**Calculated density of states near the Fermi level and maximum atomic spin moment for films with (0001) faces**

For 12 films with (0001) faces, the density of states near the Fermi level and maximum atomic spin moment were calculated with PBEsol in GPAW. The results are listed in the table below.

<table>
<tr><th>crystal</th><th>crystal structure</th><th>film</th><th>DOS within 0.2 eV of the Fermi level (states/eV per atom)</th><th>max. spin moment of an atom (μB)</th></tr>
<tr><td>Ni(0001)</td><td>–</td><td>10 Å, Ni at the surface</td><td>1.973</td><td>0.75</td></tr>
<tr><td>Ti9Ga2In(0001)</td><td>–</td><td>7 Å, Ga at the surface</td><td>1.469</td><td>0.58</td></tr>
<tr><td>Ni3Au2(0001)</td><td>–</td><td>10 Å, Au at the surface</td><td>1.298</td><td>0.72</td></tr>
<tr><td>CoNi2(0001)</td><td>P-3m1</td><td>18.0 Å</td><td>1.235</td><td>1.76</td></tr>
<tr><td>Fe3Ni2(0001)</td><td>R-3m</td><td>4.0 Å</td><td>1.137</td><td>2.70</td></tr>
<tr><td>Fe3Mo(0001)</td><td>P6_3/mmc</td><td>8.1 Å</td><td>1.091</td><td>1.37</td></tr>
<tr><td>Co(0001)</td><td>hcp</td><td>13.9 Å</td><td>0.868</td><td>1.68</td></tr>
<tr><td>Al2CoCu2(0001)</td><td>–</td><td>10 Å, Co at the surface</td><td>0.866</td><td>1.34</td></tr>
<tr><td>Fe6SiSn(0001)</td><td>–</td><td>8 Å, Si at the surface</td><td>0.760</td><td>2.43</td></tr>
<tr><td>CrSn2(0001)</td><td>–</td><td>7 Å, Cr at the surface</td><td>0.745</td><td>3.09</td></tr>
<tr><td>Fe3Sn(0001)</td><td>–</td><td>8 Å, Sn at the surface</td><td>0.743</td><td>2.35</td></tr>
<tr><td>TiCoO3(0001)</td><td>R-3</td><td>13.8 Å</td><td>0.685</td><td>2.52</td></tr>
</table>

There is a general tendency for the density of states near the Fermi level to be lower where the maximum atomic spin moment is larger. CoNi2(0001) and Al2CoCu2(0001) run against this tendency. Although the maximum atomic spin moment of CoNi2(0001) is larger, 1.76 μB as against 1.34 μB, its density of states near the Fermi level (1.235 states/eV per atom) is higher than that of Al2CoCu2(0001) (0.866 states/eV per atom).